# Crystals that contain germanium, calculated Debye temperature, maximum zone-centre phonon frequency without LO shift and density

This table holds calculated Debye temperature, maximum zone-centre phonon frequency without LO shift and density for 9 crystals that contain germanium. The method is MACE-MPA-0, and the program is MACE.

| crystal | elastic Debye temperature (K) | max. phonon at Γ, no LO shift (cm⁻¹) | density (g/cm³) |
|---|---|---|---|
| HfSiGe2O8 (C222) | 540.80 | 838.98 | 6.0 |
| ScNbGe2O8 (I-4) | 554.83 | 744.30 | 5.5 |
| Co3RuSi2Ge2 (Cm) | 436.41 | 392.52 | 7.5 |
| ZrTi3Si3Ge (Pm) | 533.00 | 389.60 | 5.1 |
| Pd4SiGe3 (I4mm) | 258.93 | 285.33 | 9.0 |
| Ni3PtRu3Ge4 (P3m1) | 286.56 | 272.27 | 10.2 |
| MnPtGe (P4_2/mmc) | 202.35 | 213.82 | 9.9 |
| Ge4SnPb3 (P-43m) | 144.31 | 163.78 | 6.8 |
| GeSnBi4Te8 (C2/m) | 111.82 | 130.73 | 7.4 |

Of all entries, HfSiGe2O8 has the highest maximum zone-centre phonon frequency without LO shift (838.98 cm⁻¹) and GeSnBi4Te8 the lowest (130.73 cm⁻¹). A higher Debye temperature tends to go with a higher maximum zone-centre phonon frequency without LO shift.

ScNbGe2O8 and HfSiGe2O8 break the pattern. The Debye temperature of ScNbGe2O8 is higher (554.83 K against 540.80 K), but its maximum zone-centre phonon frequency without LO shift is lower (744.30 cm⁻¹ against 838.98 cm⁻¹). Debye temperature barely separates HfSiGe2O8 from ZrTi3Si3Ge (540.80 K, 533.00 K). Maximum zone-centre phonon frequency without LO shift does: 838.98 cm⁻¹ against 389.60 cm⁻¹.